For 13 crystals of three elements, the formation energy, band gap and Poisson's ratio were calculated with r2SCAN, using GPAW 26.7.0, and are collected in the table.

| crystal | structure | formation energy (eV/atom) | band gap (eV) | Poisson's ratio |
|---|---|---|---|---|
| NaAlSe2 | I-42d | -1.23 | 3.340 | 0.3496 |
| ScAuSn | half-Heusler | -0.87 | 0.226 | 0.2845 |
| NaAlTe2 | I-42d | -0.84 | 2.865 | 0.3530 |
| BaCd2As2 | P-3m1 | -0.79 | 0.653 | 0.2546 |
| Al3GaRu2 | C2 | -0.69 | 0.172 | 0.2503 |
| Cd2TeSe | Pmn2_1 | -0.64 | 0.843 | 0.3473 |
| NbFeP | half-Heusler | -0.63 | 0.716 | 0.2755 |
| Cd4Te3Se | Amm2 | -0.60 | 0.825 | 0.3418 |
| InTlTe2 | I4/mcm | -0.48 | 0.868 | 0.2617 |
| LaScAl4 | F-43m | -0.48 | 0.000 | 0.2609 |
| NbAl6Mo | Cmmm | -0.40 | 0.000 | 0.2149 |
| Mg4SiGe | P4/mmm | -0.27 | 0.321 | 0.1650 |
| VMoGe4 | Cmme | -0.11 | 0.000 | 0.1841 |

Crystals with a higher Poisson's ratio mostly have a larger band gap as well. One exception is given by LaScAl4 and Mg4SiGe, with values of Poisson's ratio of 0.2609 and 0.1650 and values of band gap of 0.000 eV and 0.321 eV. Here the crystal with the higher Poisson's ratio, LaScAl4, has the smaller band gap. A similar Poisson's ratio, 0.3496 for NaAlSe2 and 0.3473 for Cd2TeSe, is accompanied by a clearly different band gap: 3.340 eV and 0.843 eV respectively. The Poisson's ratio ranges from 0.1650 for Mg4SiGe to 0.3530 for NaAlTe2.